I ran LDA calculations in Quantum ESPRESSO for 9 crystals that contain zirconium. The table gives their band gaps. Before these calculations, the structures were relaxed with r2SCAN+D3(BJ). The mean atomic mass is simply taken from the composition.

| crystal | structure | band gap (eV) | mean atomic mass (u) |
|---|---|---|---|
| ZrTiS4 | P-3m1 | 0.15 | 44.56 |
| ZrS3 | P2_1/m | 0.95 | 46.85 |
| ZrBrN | Pmmn | 1.73 | 61.71 |
| ZrSe2 | P2_1/c | 0.27 | 83.06 |
| Zr2TeSe2S | P3m1 | 0.00 | 83.34 |
| ZrSnSe4 | P-3m1 | 0.22 | 87.64 |
| ZrHfTeSeS2 | Cm | 0.00 | 90.07 |
| Zr4Te5S3 | Cm | 0.00 | 91.59 |
| ZrReTe2S2 | P-6m2 | 0.00 | 99.46 |

Averaged over the 4 crystals that contain tellurium, the band gap is 0.00 eV. For the rest it is 0.66 eV. Band gap and mean atomic mass mostly move in opposite directions. Where the band gap is larger, the mean atomic mass is usually lower. Against this, ZrBrN has a larger band gap than ZrTiS4 (1.73 eV against 0.15 eV). Its mean atomic mass, 61.71 u, is higher than that of ZrTiS4, 44.56 u. Keep in mind that LDA tends to give band gaps below the measured values.